### Computed band gap, shear modulus, density and formation energy across crystals of space group I-4 that contain sulfur

The calculations used PBEsol in the unnamed plane-wave code and cover 9 crystals of space group I-4 that contain sulfur. For each, the table gives the band gap, shear modulus, density and formation energy.

```
crystal     band gap (eV)  shear modulus (GPa)  density (g/cm³)  formation energy (eV/atom)
ZnCuAgGeS4            0.3                   28             4.66                       -0.43
ZnAg2SnS4             0.4                   19             4.92                       -0.41
NbInS4                0.9                   10             3.53                       -0.60
InAg2BS4              1.0                   20             4.98                       -0.37
InTlTeS4              1.0                   12             5.25                       -0.23
CuAg2PS4              1.1                   16             4.73                       -0.24
GaAg2BS4              1.6                   23             4.83                       -0.42
AlAg2BS4              2.0                   24             4.37                       -0.53
CaMgAlAgS4            2.1                   12             2.92                       -1.21
```

The shear modulus does not follow the density in any clear way here. Separating the 3 crystals that contain indium from the rest gives mean shear modulus values of 14 GPa and 20 GPa, respectively.